Take 6 crystals that contain sulfur. Their density and volume per atom were worked out with PBE+D3 in GPAW 26.7.0, and that is what the table shows. The mean atomic mass column is different from the others, since it comes straight from the formula rather than from any calculation.

| crystal | structure | density (g/cm³) | volume per atom (Å³) | mean atomic mass (u) |
|---|---|---|---|---|
| VS2 | CdI2 type | 3.742 | 17.0 | 38.4 |
| SnS2 | CdI2 type | 4.366 | 23.2 | 60.9 |
| HfS2 | CdI2 type | 6.006 | 22.4 | 80.9 |
| TaS2 | CdI2 type | 7.113 | 19.1 | 81.7 |
| TaS2 | P6_3/mmc | 7.084 | 19.1 | 81.7 |
| PtS2 | CdI2 type | 8.298 | 17.3 | 86.4 |

Looking across the table, a higher density tends to come with a higher mean atomic mass. Dividing the mean atomic mass in u by the volume per atom in Å³ and multiplying by 1.6605 gives the density in g/cm³, since density is simply mass over volume per atom. PtS2 comes out with the highest density in the table, 8.298 g/cm³, while VS2 has the lowest, 3.742 g/cm³.